### A table of calculated ionisation energy, band gap and electron affinity for films with (11-20) faces that contain arsenic

The table lists the ionisation energy, band gap and electron affinity of 18 films with (11-20) faces that contain arsenic, calculated with r2SCAN in VASP. Prior to these calculations, the structures were relaxed with PBEsol.

```
crystal,crystal structure,film,ionisation energy (eV),band gap (eV),electron affinity (eV)
SrCd2SbAs(11-20),–,"9 Å, As at the surface",3.881,0.856,3.025
Ga2AsN(11-20),P3m1,3.6 Å,5.531,2.368,3.162
Al2BiAs(11-20),R3m,4.2 Å,5.283,1.765,3.518
AlGa3As2P2(11-20),R3m,3.9 Å,5.742,2.050,3.692
Ga2SbAs(11-20),R3m,4.2 Å,5.223,1.464,3.759
AlGaSbAs(11-20),P3m1,4.2 Å,5.636,1.853,3.783
Ga4InSbAs4(11-20),R3m,8.3 Å,5.052,1.137,3.915
GaIn4As5(11-20),R3m,8.5 Å,5.164,1.246,3.918
AlInSbAs(11-20),R3m,8.7 Å,5.163,1.196,3.967
Al3In2As5(11-20),R3m,8.3 Å,5.444,1.414,4.030
Cd2AsCl(11-20),P3m1,6.6 Å,5.444,1.315,4.128
InAs(11-20),wurtzite,12.9 Å,5.208,1.077,4.131
InBAsP(11-20),P3m1,3.7 Å,5.554,1.256,4.299
AlBSbAs(11-20),R3m,7.7 Å,5.169,0.785,4.385
Al5AsP2N2(11-20),R3m,5.4 Å,5.365,0.849,4.516
In2AsN(11-20),R3m,7.7 Å,4.994,0.462,4.532
Al4SbAs2P(11-20),R3m,10.2 Å,5.215,0.668,4.547
Al2In3Sb4As(11-20),R3m,6.7 Å,5.006,0.363,4.643
```

The extremes of the band gap were 2.368 eV for Ga2AsN(11-20) and 0.363 eV for Al2In3Sb4As(11-20). In general, a larger band gap went together with a smaller electron affinity, although not in every case. The comparison of Al3In2As5(11-20) with SrCd2SbAs(11-20) ran counter to this: a band gap of 1.414 eV against 0.856 eV came with an electron affinity of 4.030 eV against 3.025 eV, so the electron affinity of Al3In2As5(11-20) was larger. Grouping the crystals showed a mean band gap of 1.686 eV for the 6 that contain gallium, against 1.000 eV for all others.